Results for point defects in crystals that contain zinc: defect formation energy and maximum shift of a host atom

The following table holds the defect formation energy and maximum shift of a host atom of 8 point defects in crystals that contain zinc. All values come from calculations with PET-OMat-S+D3(BJ) in UPET.

\begin{tabular}{lrrrr}
\hline
crystal & crystal structure & defect & defect formation energy (eV) & max. shift of a host atom (Å) \\
\hline
ZnO & wurtzite & O interstitial, cell of 37 atoms & 4.739 & 0.692 \\
MgZn4Cd3O8 & Cm & Cd interstitial, cell of 33 atoms & 3.270 & 2.206 \\
ZnS & wurtzite & Zn vacancy, cell of 35 atoms & 2.408 & 0.106 \\
Mg3ZnS4 & Pm-3m & Zn interstitial, cell of 33 atoms & 2.376 & 1.075 \\
Zn4HgSe2S3 & R3m & Hg-on-Zn antisite (site 4 of 4), cell of 30 atoms & 1.374 & 0.184 \\
MnZnTe2 & P-4m2 & Mn-on-Zn antisite, cell of 32 atoms & 0.821 & 0.053 \\
MgZnCl4 & P2/m & Mg-on-Zn antisite, cell of 24 atoms & -2.446 & 0.025 \\
MgZnCdO3 & P3m1 & Mg-on-Zn antisite (site 2 of 2), cell of 36 atoms & -2.524 & 0.025 \\
\hline
\end{tabular}

The maximum shift of a host atom and the defect formation energy tend to move together: where the maximum shift of a host atom is larger, the defect formation energy is usually higher too. The Cd interstitial in MgZn4Cd3O8 departs from this tendency. Its maximum shift of a host atom is larger than that of the O interstitial in ZnO (2.206 Å against 0.692 Å), but its defect formation energy is lower (3.270 eV against 4.739 eV). The O interstitial in ZnO gives the highest defect formation energy, 4.739 eV. At the other end, the Mg-on-Zn antisite in MgZnCdO3 gives -2.524 eV.

The protocol considers neutral defects only and references their energies to the pure elements for the exchanged atoms.